For 8 films with (010) faces that contain silicon, the density of states near the Fermi level and work function were calculated with WC. The calculations were run in GPAW, and the results are collected in the table below. Structural relaxation preceded these calculations and was done with PBE.

```
crystal          crystal structure    film  DOS within 0.2 eV of the Fermi level (states/eV per atom)  work function (eV)
HfVSi4(010)                   Amm2   3.6 Å                                                        1.3                 4.6
W2MoSi4Ge2(010)               Imm2  19.6 Å                                                        0.4                 4.9
TiNbSiGe(010)                   Cm   5.4 Å                                                        0.6                 4.3
PtSi(010)                     Pnma   7.3 Å                                                        0.4                 4.9
CoCuSiGe(010)               Pmn2_1  11.3 Å                                                        0.6                 4.8
Ni2SiGe(010)                Pmn2_1  10.7 Å                                                        0.5                 4.7
TiSi(010)                     Cmmm   6.3 Å                                                        0.7                 3.6
ZrSi(010)                     Cmcm  10.0 Å                                                        0.8                 3.3
```

Where the density of states near the Fermi level is higher, the work function is mostly smaller. The tendency does not hold for HfVSi4(010) and TiSi(010). Of the two, HfVSi4(010) has the higher density of states near the Fermi level, at 1.3 states/eV per atom compared with 0.7 states/eV per atom. Its work function, however, is larger: 4.6 eV compared with 3.6 eV. Averaged over the 4 crystals that contain germanium, the work function is 4.7 eV. The remaining crystals average 4.1 eV.